**Effective hole mass, effective electron mass and minimum direct gap for a set of crystals that contain zinc**

Listed below are the effective hole mass, effective electron mass and minimum direct gap of 13 crystals that contain zinc, as calculated with mBJ in VASP. All structures were first relaxed with PBE, and these relaxed structures were used here. No calculation is needed for the mean atomic mass, which follows from the formula alone.

| crystal | structure | hole mass (mₑ) | electron mass (mₑ) | mean atomic mass (u) | minimum direct gap (eV) |
|---|---|---|---|---|---|
| ZnHgTeSe | P3m1 | 0.232 | 0.1 | 118 | 0.66 |
| ZnCd3Se4 | P-43m | 0.414 | 0.2 | 90 | 2.00 |
| Mg2Zn3Te4Se | R3m | 0.451 | 0.2 | 83 | 1.77 |
| Zn6Hg2SeS7 | P3m1 | 0.760 | 0.3 | 69 | 1.96 |
| Mg3Zn4CdSe8 | Pm | 0.590 | 0.2 | 67 | 2.82 |
| Sr2ZnP2 | Ibam | 0.512 | 0.7 | 61 | 1.76 |
| Zn5HgS6 | P3m1 | 0.800 | 0.3 | 60 | 2.05 |
| ZnIn6SiN8 | P3m1 | 0.405 | 0.1 | 56 | 0.69 |
| MgZn2Cd2S5 | R3m | 0.739 | 0.3 | 54 | 3.02 |
| Mg3Zn4CdS8 | Pm | 0.848 | 0.3 | 44 | 3.73 |
| MgZn6O7 | Imm2 | 1.112 | 0.4 | 38 | 2.71 |
| Mg2Zn5O7 | R3m | 1.402 | 0.4 | 35 | 2.88 |
| Mg4Zn3O7 | R3m | 1.617 | 0.5 | 29 | 4.01 |

At the top end of the minimum direct gap range stands Mg4Zn3O7 with 4.01 eV. The bottom end is ZnHgTeSe with 0.66 eV. Crystals with a larger minimum direct gap mostly have a larger effective hole mass as well, though the rule does not hold for every pair. One exception is MgZn2Cd2S5: its minimum direct gap is larger than that of MgZn6O7 (3.02 eV against 2.71 eV), yet its effective hole mass is smaller, at 0.739 mₑ against 1.112 mₑ. The 7 crystals that contain magnesium have a mean minimum direct gap of 2.99 eV. For the others, the mean is 1.52 eV.